## The distance to the site's neighbours and change in volume per atom of point defects in crystals that contain cobalt

The table below lists the distance to the site's neighbours and change in volume per atom of 11 point defects in crystals that contain cobalt, which we calculate with MACE-MPA-0 in MACE 0.3.16.

```
crystal     crystal structure                                           defect  mean distance to neighbours (Å)  change in volume (%)
HfTiCo2Sb2                R3m                                           25% Sc                             2.66                   1.4
Co4Si3Ge                   R3                       Cu-doped, cell of 32 atoms                             2.59                   0.8
Fe3CoNi2               P4/mmm  16.7% Ru, +1% biaxial strain in the (001) plane                             2.57                   1.6
CoCu                     R-3m                                         6.25% Al                             2.56                   0.4
CoNiSi2                Pmc2_1                       Sn-doped, cell of 32 atoms                             2.56                   2.5
MnAlCo2               Heusler                       Ir-doped, cell of 32 atoms                             2.54                   1.5
Co                        hcp                                         4.17% Ge                             2.53                   0.9
MnGaCo2               Heusler                       Zn-doped, cell of 32 atoms                             2.50                   0.3
NaCoO2               P6_3/mmc                                         12.5% Pb                             2.48                   3.9
FeCo2Si               Heusler                       Ni-doped, cell of 32 atoms                             2.45                  -0.3
Co2SiO4                spinel                       Ga-doped, cell of 28 atoms                             1.89                   1.3
```

The distance to the site's neighbours ranges from 1.89 Å for Ga-doped Co2SiO4 to 2.66 Å for HfTiCo2Sb2 with 25% Sc. Across the table, the distance to the site's neighbours gives no clear indication of the change in volume per atom.